### Substitution energy, distance to the site's neighbours and change in volume per atom across point defects in crystals that contain aluminium

The table below lists substitution energy, distance to the site's neighbours and change in volume per atom for 12 point defects in crystals that contain aluminium. All values were calculated with PET-OMAD-S in UPET.

| crystal | crystal structure | defect | substitution energy (eV) | mean distance to neighbours (Å) | change in volume (%) |
|---|---|---|---|---|---|
| Ti3NbAl2C2 | P3m1 | B-doped, cell of 32 atoms | 1.602 | 2.145 | 0.965 |
| AlB4Sb5 | R3m | Se-doped, cell of 30 atoms | 0.690 | 2.198 | -1.120 |
| Al3BAs2P2 | P3m1 | Pb-doped, cell of 32 atoms | -0.193 | 2.576 | 4.914 |
| AlGa3Sb4 | P-43m | Zn-doped, cell of 32 atoms | 0.369 | 2.601 | -0.372 |
| AlCu | R-3m | Zn-doped, cell of 32 atoms | 0.103 | 2.649 | -0.407 |
| Al3Rh2Ir | Cmmm | Cd-doped, cell of 24 atoms | 2.182 | 2.669 | 1.885 |
| Al3NiCu | P3m1 | Cd-doped, cell of 30 atoms | 0.773 | 2.720 | 1.305 |
| HfAl3 | I4/mmm | Mo-doped, cell of 32 atoms | 1.126 | 2.821 | -1.592 |
| MgAl2Cu | Cmcm | Cd-doped, cell of 32 atoms | 0.319 | 2.884 | 1.019 |
| Al3Cu | C2/m | Sn-doped, cell of 36 atoms | 0.648 | 2.897 | 2.913 |
| Zn3Al2Pt3 | Pm | Pb-doped, cell of 32 atoms | 2.945 | 2.945 | 4.379 |
| SrAlAg2Sb | I4mm | Ba-doped, cell of 25 atoms | 0.038 | 3.563 | 1.240 |

In this set, the distance to the site's neighbours doesn't follow the substitution energy in any clear direction. The substitution energy ranges from -0.193 eV for Pb-doped Al3BAs2P2 to 2.945 eV for Pb-doped Zn3Al2Pt3.

The defect energies refer to exchange of atoms with the pure elements. The defects themselves are neutral.